The following 13 crystals of space group P-4m2 are shown with density and mean nearest-neighbour distance. The calculations used PET-OMAD-S and were run in UPET. The mean atomic mass needs no calculation. The formula alone fixes it.

| crystal | mean atomic mass (u) | density (g/cm³) | mean nearest-neighbour distance (Å) |
|---|---|---|---|
| Si5C3 | 22.06 | 3.01 | 1.953 |
| TiGe3O8 | 32.81 | 2.51 | 1.732 |
| MoSiC2 | 37.01 | 5.35 | 1.923 |
| SnC3 | 38.69 | 6.33 | 1.792 |
| Ga3AsP2 | 57.67 | 4.58 | 2.380 |
| AgGaS2 | 60.43 | 4.80 | 2.349 |
| CsKNa2Se2 | 62.66 | 2.96 | 3.220 |
| InAgS2 | 71.70 | 4.99 | 2.491 |
| CsHfCuN2 | 80.59 | 7.09 | 2.294 |
| LuAlHgC2 | 85.31 | 8.86 | 2.328 |
| GaAgTe2 | 108.20 | 5.97 | 2.680 |
| In4Sb3As | 112.44 | 5.67 | 2.762 |
| SiPb2C | 113.62 | 8.00 | 2.427 |

- In general, the higher the mean atomic mass, the larger the mean nearest-neighbour distance.
- An exception is SiPb2C. It has a higher mean atomic mass than CsKNa2Se2 (113.62 u and 62.66 u), yet a smaller mean nearest-neighbour distance (2.427 Å and 3.220 Å).
- The mean nearest-neighbour distance ranges from 1.732 Å for TiGe3O8 to 3.220 Å for CsKNa2Se2.